**Band gaps across crystals of two elements**

I ran 17 crystals of two elements through GPAW at the PBE0@PBE level. The table gives their band gaps. All crystal structures come from an earlier relaxation with r2SCAN. The mean atomic mass only depends on the formula. It isn't one of the calculated values.

```
crystal     structure  band gap (eV)  mean atomic mass (u)
ZnS          wurtzite           4.12                 48.72
Si11Sn           Pmm2           1.38                 35.64
Si5Ge            Imm2           1.68                 35.51
K2S      antifluorite           4.02                 36.75
Si7C            I-42m           1.57                 26.08
BeTe      zinc blende           3.34                 68.31
CaBr2            Pnnm           6.66                 66.63
SiGe2           I-4m2           1.57                 57.78
ZnS       zinc blende           4.07                 48.72
CaF2           P4/mmm           8.63                 26.02
MgTe2            Pa-3           2.48                 93.17
MgH2           rutile           5.59                  8.77
HfO2         fluorite           6.36                 70.16
Si2Sn            Imm2           1.42                 58.29
Si2Sn           I-4m2           1.40                 58.29
BeF2           P3_121          11.65                 15.67
ZnTe           P6_3mc           2.81                 96.49
```

The band gap ranges from 1.38 eV for Si11Sn to 11.65 eV for BeF2. There is no clear trend between mean atomic mass and band gap in these crystals.